# Worked example: Fermi velocity, band gap and density of crystals that contain magnesium

Here 6 crystals that contain magnesium are set out with their Fermi velocity, band gap and density. None of these figures is measured: each was computed with PBE in VASP 6.6.1.

```json
[
  {"crystal": "MgOsP2", "structure": "R3m", "mean Fermi velocity (×10⁵ m/s)": 3.151, "band gap (eV)": 0.00, "density (g/cm³)": 5.463},
  {"crystal": "MgHgS2", "structure": "P4/mmm", "mean Fermi velocity (×10⁵ m/s)": 5.261, "band gap (eV)": 0.00, "density (g/cm³)": 5.983},
  {"crystal": "MgCuPCl", "structure": "P4/mmm", "mean Fermi velocity (×10⁵ m/s)": 3.718, "band gap (eV)": 0.00, "density (g/cm³)": 3.604},
  {"crystal": "MgScAg2", "structure": "Heusler", "mean Fermi velocity (×10⁵ m/s)": 4.885, "band gap (eV)": 0.00, "density (g/cm³)": 6.119},
  {"crystal": "MgPb", "structure": "Pmma", "mean Fermi velocity (×10⁵ m/s)": 10.997, "band gap (eV)": 0.00, "density (g/cm³)": 7.239},
  {"crystal": "MgCuS2", "structure": "P-4m2", "mean Fermi velocity (×10⁵ m/s)": 2.531, "band gap (eV)": 0.00, "density (g/cm³)": 3.083}
]
```

Of all the crystals listed, MgPb has the highest density (7.239 g/cm³) and MgCuS2 the lowest (3.083 g/cm³). As a general tendency, where the Fermi velocity is higher, the density is higher too. Compare MgHgS2 with MgScAg2: MgHgS2 has the higher Fermi velocity, 5.261 ×10⁵ m/s as against 4.885 ×10⁵ m/s, and yet its density (5.983 g/cm³) is lower than that of MgScAg2 (6.119 g/cm³).